Take 12 crystals of space group R-3m that contain oxygen. Their Debye temperature, Poisson's ratio and elastic constant C33 were worked out with MACE-MPA-0 in MACE, and that is what the table shows. We didn't calculate the mean atomic mass. You can read it off the chemical formula.

| crystal | elastic Debye temperature (K) | mean atomic mass (u) | Poisson's ratio | C33 (GPa) |
|---|---|---|---|---|
| CsPd2O3 | 227.35 | 65.6 | 0.338 | 79.7 |
| NaCu3O2 | 159.83 | 40.9 | 0.458 | 84.0 |
| LiAsO2 | 323.87 | 28.5 | 0.371 | 104.7 |
| HgPb2B2O6 | 152.23 | 66.6 | 0.450 | 106.4 |
| Cu3AuO2 | 104.81 | 69.9 | 0.475 | 107.1 |
| AgBiO2 | 186.30 | 87.2 | 0.399 | 168.1 |
| MnCdO2 | 397.48 | 49.8 | 0.347 | 212.7 |
| InAuO2 | 270.06 | 85.9 | 0.345 | 249.9 |
| ZrTiO4 | 605.17 | 33.8 | 0.341 | 282.9 |
| Mg6SnO7 | 572.35 | 26.9 | 0.313 | 298.6 |
| CdNiO2 | 489.00 | 50.8 | 0.300 | 305.2 |
| ZnPtO2 | 327.86 | 73.1 | 0.322 | 438.7 |

The Debye temperature and the elastic constant C33 go the same way on the whole, in that the higher the one, the higher the other, as a rule rather than without fail. An exception is CsPd2O3: its Debye temperature is higher than that of Cu3AuO2 (227.35 K against 104.81 K), yet its elastic constant C33 is lower (79.7 GPa against 107.1 GPa).

Comparing LiAsO2 with AgBiO2 gives another case that breaks the pattern, since LiAsO2 has the higher Debye temperature, 323.87 K compared with 186.30 K, and yet its elastic constant C33 of 104.7 GPa is lower than the 168.1 GPa of AgBiO2. LiAsO2 and ZnPtO2 have nearly the same Debye temperature, 323.87 K and 327.86 K, yet their elastic constants C33 are clearly apart, at 104.7 GPa and 438.7 GPa. If you run down the column, ZnPtO2 has the highest elastic constant C33 at 438.7 GPa, and CsPd2O3 has the lowest at 79.7 GPa.